For 11 crystals of space group R3 that contain oxygen, the Poisson's ratio, longitudinal speed of sound, minimum optical phonon frequency and Debye temperature were calculated with PBE in the unnamed code. The results are given below.

```
crystal,Poisson's ratio,longitudinal speed of sound (km/s),min. optical phonon at Γ (cm⁻¹),elastic Debye temperature (K)
Cd2GeSnO6,0.286,5.89,78.9,470.30
LaSc2GaO6,0.311,6.62,112.2,499.51
Sc2AlInO6,0.307,7.66,155.6,597.84
LaGaB2O6,0.344,5.73,107.1,408.59
Mg2HfSiO6,0.257,6.90,174.7,600.07
LuAlGa2O6,0.305,6.32,133.1,508.12
Mg2TiSiO6,0.268,8.94,227.6,780.10
ScAlBi2O6,0.335,5.37,92.8,375.86
Mg2ZrSiO6,0.256,7.89,201.3,688.24
Sc2AlGaO6,0.296,7.99,180.7,652.36
Sc2AlBiO6,0.321,6.51,107.8,484.26
```

Across the table, Mg2TiSiO6 is at the top end of the minimum optical phonon frequency range with 227.6 cm⁻¹, and Cd2GeSnO6 is at the bottom end with 78.9 cm⁻¹. As a rule, the Debye temperature rises as the minimum optical phonon frequency rises, although individual crystals deviate. One exception is LaGaB2O6 compared with Cd2GeSnO6. Its minimum optical phonon frequency of 107.1 cm⁻¹ exceeds the 78.9 cm⁻¹ of Cd2GeSnO6, while its Debye temperature of 408.59 K is lower than the 470.30 K of Cd2GeSnO6. The minimum optical phonon frequency decreases monotonically along the group series Mg2TiSiO6 227.6 cm⁻¹, Mg2ZrSiO6 201.3 cm⁻¹, Mg2HfSiO6 174.7 cm⁻¹. Averaged over the 3 crystals that contain silicon, the minimum optical phonon frequency is 201.2 cm⁻¹. For the rest of the table the mean is 121.0 cm⁻¹.